**Computed band gap, density and volume per atom of crystals of space group I4/mmm that contain oxygen**

r2SCAN calculations in GPAW gave the band gap, density and volume per atom listed here for 9 crystals of space group I4/mmm that contain oxygen.

```
crystal,band gap (eV),density (g/cm³),volume per atom (Å³)
KO2,0.000,2.4,16.258
P2SeO2,0.000,4.5,12.686
NaAgO,1.573,4.7,17.136
K2HgO2,2.462,4.9,21.212
InO,1.102,6.0,18.175
Ba2ZrO4,3.643,6.0,17.008
As2SeO2,0.000,6.1,14.262
Sb2SeO2,0.255,7.0,16.904
Bi2SeO2,0.832,9.4,18.615
```

On the whole, a larger volume per atom went with a larger band gap in this table. Against this tendency, Bi2SeO2 had a larger volume per atom than Ba2ZrO4 (18.615 Å³ and 17.008 Å³) but a smaller band gap (0.832 eV and 3.643 eV).